**Calculated density, lattice parameter a and elastic constant C13 of crystals of space group P4/nmm that contain bismuth**

We report the density, lattice parameter a and elastic constant C13 of 11 crystals of space group P4/nmm that contain bismuth. The values were obtained from PBEsol calculations in VASP 6.6.1.

| crystal | density (g/cm³) | a (Å) | C13 (GPa) |
|---|---|---|---|
| NbSiBi | 9.6 | 3.70 | 78 |
| TaSiBi | 12.1 | 3.71 | 85 |
| AgBiTeO | 9.3 | 4.06 | 53 |
| NaMgBi | 5.0 | 4.69 | 14 |
| RbZnBi | 6.2 | 4.79 | 12 |
| MgInBi | 6.9 | 4.87 | 18 |
| KMgBi | 4.6 | 4.87 | 12 |
| KCdBi | 6.1 | 4.87 | 13 |
| CsZnBi | 6.5 | 4.88 | 10 |
| InBi | 9.2 | 4.88 | 31 |
| RbMgBi | 5.0 | 4.94 | 11 |

On the whole, the elastic constant C13 and the density rise together, with a higher elastic constant C13 mostly matching a higher density. A departure from this pattern appears for NaMgBi and CsZnBi. The elastic constant C13 is higher for NaMgBi (14 GPa) than for CsZnBi (10 GPa), yet the density is lower for NaMgBi (5.0 g/cm³) than for CsZnBi (6.5 g/cm³).